Calculated volume per atom and elastic constant C33 for crystals of space group I4/mmm

This table holds calculated volume per atom and elastic constant C33 for 9 crystals of space group I4/mmm. The method is PET-MAD-S 1.6, and the program is UPET. Unlike the other columns, the mean atomic mass is taken from the formula alone.

| crystal | volume per atom (Å³) | C33 (GPa) | mean atomic mass (u) |
|---|---|---|---|
| Hf2Ta3C5 | 11.61 | 581.73 | 96.0 |
| Ti2Ta3C5 | 10.77 | 568.41 | 69.9 |
| Zr2Ta3C5 | 11.87 | 563.19 | 78.5 |
| Pt4Ru | 14.94 | 313.27 | 176.3 |
| Cu2Sn | 15.60 | 225.98 | 81.9 |
| TaV6 | 14.23 | 206.15 | 69.5 |
| Ba2TiO4 | 15.26 | 179.05 | 55.2 |
| Na2Li3F5 | 9.95 | 129.88 | 16.2 |
| BaGe2P2 | 23.93 | 61.31 | 68.9 |

The elastic constant C33 ranges from 61.31 GPa for BaGe2P2 up to 581.73 GPa for Hf2Ta3C5. Crystals with a higher elastic constant C33 mostly have a higher mean atomic mass too. Pt4Ru and Ti2Ta3C5 are one counterexample. The elastic constant C33 of Ti2Ta3C5 (568.41 GPa) is higher than that of Pt4Ru (313.27 GPa), but the mean atomic mass of Ti2Ta3C5 (69.9 u) is lower than that of Pt4Ru (176.3 u). Ti2Ta3C5 568.41 GPa, Zr2Ta3C5 563.19 GPa, Hf2Ta3C5 581.73 GPa. Going down the group, the elastic constant C33 does not move in one direction throughout.